### A look at band gaps in crystals that contain zinc

For 10 crystals that contain zinc, the band gaps listed here come from calculations with PBE, carried out in FLEUR MaX-R8.1. The geometry of each crystal came from an earlier relaxation with r2SCAN, a method other than the one used for the values here. One column stands apart: the mean atomic mass is read off the formula, not obtained from the calculations.

| crystal | band gap (eV) | mean atomic mass (u) |
|---|---|---|
| Zn2Al3InO8 (R-3m) | 2.863 | 32.47 |
| MgZn2O3 (I4/mmm) | 1.621 | 33.84 |
| ZnCd5O6 (P-6m2) | 0.000 | 60.29 |
| ScZn2Se3F (P-6m2) | 0.964 | 61.66 |
| ZnCdSeS (Pm) | 0.915 | 72.21 |
| Cu2ZnSnSe4 (I-42m) | 0.000 | 78.38 |
| Zn2TeSe (R3m) | 0.565 | 84.33 |
| SrZn2Sb2 (P-3m1) | 0.000 | 92.38 |
| ZnPbTe2 (R-3m) | 0.000 | 131.94 |
| ZnPt3 (Cu3Au type) | 0.000 | 162.66 |

In most cases, the crystals with the larger band gap turn out to be the ones with the lower mean atomic mass. The comparison between Zn2TeSe and ZnCd5O6 breaks the pattern. The band gap is 0.565 eV for Zn2TeSe and 0.000 eV for ZnCd5O6, but the mean atomic mass of Zn2TeSe, 84.33 u, is higher than the 60.29 u found for ZnCd5O6. A mean band gap of 1.495 eV for the 3 crystals that contain oxygen stands against 0.349 eV for all the others.